For 7 crystals that contain antimony I calculated the band gaps with HSE06+D3(BJ), using VASP. The results are in the table. The structures were not relaxed in these runs, as that had already been done with r2SCAN. I took the mean atomic mass directly from the formula, as it did not come out of the calculations.

<table>
<tr><th>crystal</th><th>structure</th><th>mean atomic mass (u)</th><th>band gap (eV)</th></tr>
<tr><td>In3SbAsP</td><td>Cm</td><td>95.4</td><td>0.3</td></tr>
<tr><td>GaInSb2</td><td>P-4m2</td><td>107.0</td><td>0.4</td></tr>
<tr><td>GaIn2SbAs2</td><td>Imm2</td><td>95.2</td><td>0.5</td></tr>
<tr><td>GaInSb2</td><td>R-3m</td><td>107.0</td><td>0.0</td></tr>
<tr><td>In3Sb2As</td><td>I-4m2</td><td>110.5</td><td>0.2</td></tr>
<tr><td>Na2BiSbO6</td><td>R3</td><td>47.3</td><td>3.1</td></tr>
<tr><td>In2SbP</td><td>P3m1</td><td>95.6</td><td>0.0</td></tr>
</table>

Crystals with a larger band gap mostly had a lower mean atomic mass. GaInSb2 (P-4m2) and In2SbP did not fit this. The band gap of GaInSb2 (P-4m2) was larger (0.4 eV against 0.0 eV), but its mean atomic mass was higher, 107.0 u against 95.6 u.